Using PBEsol as implemented in GPAW, we computed the work function and net spin moment per atom of 8 films that contain platinum. The table below summarizes these values.

```
crystal             crystal structure                     film  work function (eV)  net moment per atom (μB)
FeNiPt(11-20)                    P3m1                    6.6 Å                4.75                      1.33
Fe3Ni2Pt(100)                    Cmmm                    3.6 Å                4.85                      1.79
V2Ni3Pt3Si3Ge(110)                  –    7 Å, V at the surface                4.85                      0.18
Fe3Pt(111)                          –  11 Å, Fe at the surface                5.06                      2.12
NiPt(11-20)                      R-3m                    5.4 Å                5.10                      0.59
FeNi2Pd2Pt(100)                    C2                    6.5 Å                5.26                      0.92
Co3Pt2(111)                         –  10 Å, Pt at the surface                5.29                      1.11
CoPt(001)                        P2/m                   12.9 Å                5.41                      1.10
```

Of all the entries, CoPt(001) reaches the largest work function, 5.41 eV, whereas FeNiPt(11-20) shows the smallest, 4.75 eV. Across these crystals, knowing the work function says little about the net spin moment per atom.